The values below are calculated, not measured. They give the band gaps of 10 crystals that contain phosphorus, from r2SCAN runs in the unnamed code. Before these calculations, all structures had been relaxed with r2SCAN+rVV10. The mean atomic mass is not a calculated result. It follows from the formula.

\begin{tabular}{lrr}
\hline
crystal & mean atomic mass (u) & band gap (eV) \\
\hline
B2PN (P-3m1) & 17 & 0.00 \\
B6P5N (P-62m) & 19 & 0.56 \\
BP (P6\_3/mmc) & 21 & 0.86 \\
Al2PN (P-3m1) & 25 & 0.00 \\
GaB2PN2 (Amm2) & 25 & 1.22 \\
InBPN (Amm2) & 43 & 0.00 \\
InBP2 (P-3m1) & 47 & 0.00 \\
ScPbPI2 (P-6m2) & 107 & 1.05 \\
YPbPI2 (P-6m2) & 116 & 0.92 \\
LaPbPI2 (P-6m2) & 126 & 0.18 \\
\hline
\end{tabular}

The series ScPbPI2 1.05 eV, YPbPI2 0.92 eV, LaPbPI2 0.18 eV replaces one element by heavier members of its group. The band gap falls each time. For these crystals, the mean atomic mass and the band gap do not seem to be related.